The table lists the formation energy and volume per atom of 10 crystals of space group P3m1 that contain nitrogen, calculated with r2SCAN+D3(BJ) in VASP. Values of the mean atomic mass were taken from the formula of each crystal rather than from the calculations.

| crystal | formation energy (eV/atom) | mean atomic mass (u) | volume per atom (Å³) |
|---|---|---|---|
| Al3B5N8 | -0.6779 | 15.4 | 10.072 |
| GaB3PN3 | 0.0512 | 21.9 | 13.084 |
| Ga2SbAsN2 | 0.1494 | 60.7 | 17.001 |
| In3B5N8 | 0.0799 | 31.9 | 11.335 |
| Sc3B5N8 | -0.5416 | 18.8 | 10.017 |
| AlB3As2N6 | -0.2536 | 24.4 | 10.688 |
| Ga8P3N5 | 0.0180 | 45.0 | 16.558 |
| InB5P3N3 | -0.2947 | 25.3 | 10.073 |
| B8P3N5 | -0.4187 | 15.6 | 10.356 |
| Ga2As3P4N3 | 0.3570 | 44.2 | 27.757 |

In general, a higher formation energy went together with a larger volume per atom, although not in every case. One deviation concerned In3B5N8 and Ga8P3N5. Although In3B5N8 had the higher formation energy, with 0.0799 eV/atom against 0.0180 eV/atom, its volume per atom (11.335 Å³) was smaller than that of Ga8P3N5 (16.558 Å³). A mean volume per atom of 10.804 Å³ was found for the 7 crystals that contain boron, and one of 20.439 Å³ for the rest.